### Comparison of crystals that contain silver by volume per atom and density

The 12 crystals that contain silver in the table were treated with PET-MAD-S 1.6+D3(BJ) in UPET 0.3.1, and their volume per atom and density are given as calculated. The mean atomic mass is not a calculated result but follows directly from the chemical formula.

| crystal | volume per atom (Å³) | density (g/cm³) | mean atomic mass (u) |
|---|---|---|---|
| Cd2Cu3AgGe2Te8 (C2) | 28.977 | 6.05 | 105.6 |
| NaAgCl2 (P4/mmm) | 21.294 | 3.93 | 50.4 |
| Cs2InAgF6 (Fm-3m) | 18.372 | 5.45 | 60.2 |
| ScAgBr4 (P2/m) | 28.341 | 4.61 | 78.7 |
| InAgSe2 (I-42d) | 27.482 | 5.75 | 95.2 |
| BaLiAgGeSe4 (I-4) | 25.682 | 5.18 | 80.1 |
| In2Ag2TeSe3 (C2) | 28.822 | 5.83 | 101.2 |
| BaAgTeF (P4/nmm) | 24.517 | 6.63 | 97.9 |
| AlGaAg2S4 (I-4) | 21.015 | 4.35 | 55.1 |
| AlInAg2W4O16 (P2) | 11.943 | 7.81 | 56.2 |
| Ag2O (Pn-3m) | 17.723 | 7.24 | 77.2 |
| AgAuIBr (P3m1) | 28.997 | 7.33 | 127.9 |

No crystal in the table exceeds AgAuIBr in volume per atom, at 28.997 Å³, and none falls below AlInAg2W4O16, at 11.943 Å³. Ordered by volume per atom, the crystals fall roughly into the same order of mean atomic mass.

Compared with Ag2O, NaAgCl2 has a larger volume per atom (21.294 Å³ against 17.723 Å³) but a lower mean atomic mass (50.4 u against 77.2 u), contrary to the trend. Crystals that contain tellurium, 3 in number, average 27.439 Å³ in volume per atom, while the remainder average 22.317 Å³.